Computed band gaps of crystals that contain oxygen

In VASP 6.6.1, we ran G0W0@PBE calculations on 10 crystals that contain oxygen. The table holds the resulting band gaps. Note the two steps: the structures were relaxed with r2SCAN, and the properties were calculated afterwards with a different method. You do not need a calculation for the mean atomic mass: it is determined by the formula alone. These calculations cannot decide whether each crystal can be made in practice, and a few of them exist only on paper.

\begin{tabular}{lrr}
\hline
crystal & mean atomic mass (u) & band gap (eV) \\
\hline
LaYO3 (P3m1) & 55.2 & 5.6 \\
HfSi2SnO8 (Immm) & 40.1 & 4.6 \\
LaYAl2O6 (Imm2) & 37.8 & 6.0 \\
BaCaTi2O6 (Pmm2) & 36.9 & 3.5 \\
ZrGe3O8 (P-4m2) & 36.4 & 3.0 \\
ZrTiGe2O8 (Immm) & 34.4 & 3.1 \\
ScNbO4 (P2/c) & 33.6 & 5.2 \\
HfSi3O8 (P2/m) & 32.6 & 3.9 \\
ZrTeH2O6 (R-3) & 31.7 & 4.6 \\
Si3GeO8 (C2/m) & 23.7 & 6.8 \\
\hline
\end{tabular}

Of all crystals in the table, Si3GeO8 has the largest band gap (6.8 eV), and ZrGe3O8 has the smallest band gap (3.0 eV). In this table, the mean atomic mass and the band gap show no clear relation. On average, the band gap is 3.6 eV for the 3 crystals that contain zirconium. For the remaining crystals it is 5.1 eV.